**Computed density, volume per atom and band gap for crystals of space group R3m**

We calculate the density, volume per atom and band gap of 7 crystals of space group R3m with LDA, using GPAW, and collect the results in the table below. We take the mean atomic mass from the formula, so it does not depend on the calculations.

| crystal | mean atomic mass (u) | density (g/cm³) | volume per atom (Å³) | band gap (eV) |
|---|---|---|---|---|
| ScSbTeSe2 | 90.45 | 5.95 | 25.25 | 0.35 |
| Al2PN | 24.74 | 2.81 | 14.64 | 0.00 |
| TaSiC2 | 58.26 | 7.88 | 12.28 | 0.00 |
| Bi2Te2Se | 150.43 | 8.20 | 30.47 | 0.22 |
| LiAlO2 | 16.48 | 2.77 | 9.87 | 2.12 |
| Zn4CdSe2S3 | 62.81 | 5.04 | 20.67 | 1.25 |
| HgCdTe2 | 142.05 | 7.17 | 32.92 | 0.00 |

A higher density largely goes together with a higher mean atomic mass, though not for every pair of crystals. The tendency does not hold for TaSiC2 and ScSbTeSe2. With a density of 7.88 g/cm³, TaSiC2 exceeds ScSbTeSe2 (5.95 g/cm³) in this respect, but its mean atomic mass of 58.26 u is lower than that of ScSbTeSe2, which is 90.45 u. ScSbTeSe2 is less dense than TaSiC2 despite its heavier atoms. The reason lies in the volume per atom, 25.25 Å³ for ScSbTeSe2 against 12.28 Å³ for TaSiC2, which more than offsets the extra mass because density equals mean atomic mass over volume per atom. The density ranges from 2.77 g/cm³ for LiAlO2 to 8.20 g/cm³ for Bi2Te2Se. Averaged over the 3 crystals that contain tellurium, the density is 7.11 g/cm³, compared with 4.62 g/cm³ for the rest. The densities here are likely slightly too high, since LDA usually gives volumes slightly below the measured ones.